## Calculated ionisation energy, electron affinity and minimum direct gap for a set of sheets that contain chlorine

The ionisation energy, electron affinity and minimum direct gap of 6 sheets that contain chlorine were determined by r2SCAN+D3(BJ) calculations in VASP 6.6.1 and are presented below. The crystal structures entering these calculations had been optimized with PBE+D3(BJ).

```
crystal,form,ionisation energy (eV),electron affinity (eV),minimum direct gap (eV)
MgCl2,3 layers,8.48,1.83,6.68
Mg2ZnCl6,2 layers,8.36,2.75,5.74
ZnCdCl4,single layer,8.23,3.45,4.78
CdCl2,3 layers,8.36,4.09,4.30
LiBiCl4,2 layers,7.75,4.48,3.51
CdHgCl4,2 layers,8.00,4.99,3.01
```

The minimum direct gap ranges from 3.01 eV for CdHgCl4 to 6.68 eV for MgCl2. Ordering the crystals by electron affinity yields exactly the reverse of their order by minimum direct gap, without exception.